The formation energy and elastic constant C33 of crystals that contain oxygen

In the table I have put together the formation energy and elastic constant C33 of 12 crystals that contain oxygen. I calculated every value myself in SevenNet at the SevenNet-0 level.

| crystal | structure | formation energy (eV/atom) | C33 (GPa) |
|---|---|---|---|
| AlAgSeO | R3m | -1.0980 | 47 |
| Sr2LiRuO6 | I4/m | -1.9150 | 124 |
| YTlO3 | R32 | -2.1114 | 136 |
| Cu3AgO2 | R-3m | -0.3767 | 147 |
| ScAlInBiO6 | R3 | -2.2170 | 181 |
| Mg2Zn3O5 | R3m | -1.9414 | 211 |
| ZrHfNb2O8 | I-4 | -2.8649 | 233 |
| LiInO | P4/mmm | -1.1452 | 234 |
| BaSrZrNbO6 | P4mm | -3.0038 | 280 |
| LaTiAl2O6 | P-3m1 | -2.9316 | 303 |
| Mg2HfTiO6 | P4/mmm | -2.5663 | 343 |
| LuAl2BiO6 | P4/mmm | -2.6081 | 353 |

At the top of the range for elastic constant C33 is LuAl2BiO6 with 353 GPa, and at the bottom is AlAgSeO with 47 GPa. There is a rough trend in the table. The crystals with a higher elastic constant C33 usually have a lower formation energy. An example that breaks the pattern is LiInO compared with YTlO3. Its elastic constant C33 (234 GPa) is higher than that of YTlO3 (136 GPa), and still its formation energy (-1.1452 eV/atom) is higher than the -2.1114 eV/atom of YTlO3. Likewise, LuAl2BiO6 has a higher elastic constant C33 than BaSrZrNbO6 (353 GPa and 280 GPa), while the formation energy I calculated for LuAl2BiO6, -2.6081 eV/atom, is higher than the -3.0038 eV/atom I got for BaSrZrNbO6.